Results for crystals of space group I4/mmm: density, mean nearest-neighbour distance and formation energy

The table lists 18 crystals of space group I4/mmm with their density, mean nearest-neighbour distance and formation energy. All values were calculated with PET-OMat-S in UPET 0.3.1.

```
crystal        density (g/cm³)  mean nearest-neighbour distance (Å)  formation energy (eV/atom)
Ca2Bi                     4.74                               3.2862                       -0.74
GaPt12GeSn2              17.56                               2.7937                       -0.36
NdCo2Ge2                  8.12                               2.5116                       -0.59
Sn3SeS2                   5.33                               2.9096                       -0.42
TlPd3                    12.81                               2.8481                       -0.21
CaNi2As2                  6.12                               2.5241                       -0.66
Sr2As                     4.12                               3.2037                       -0.86
LaMn2Si2                  5.94                               2.5362                       -0.57
Ti2TaNbAl4Ru8             9.22                               2.6526                       -0.72
LiCu2Sb2                  5.92                               2.7495                       -0.05
Ti6TaCu4Mo                7.40                               2.6931                       -0.05
LaNi2Sn2                  7.77                               2.7150                       -0.52
FeNi4Pt3                 14.08                               2.6179                       -0.12
CaCu2Ge2                  5.88                               2.6033                       -0.37
TiAu2                    14.28                               2.8137                       -0.47
Al8CoCu2Ru                4.31                               2.4665                       -0.25
CaCo2Ge2                  6.15                               2.4941                       -0.47
Al3Ru2                    6.79                               2.5608                       -0.68
```

Of the crystals listed, 4 contain copper. Their mean formation energy is -0.18 eV/atom. The mean for the remainder is -0.53 eV/atom. Knowing the formation energy of a crystal in this table does not tell us much about its density.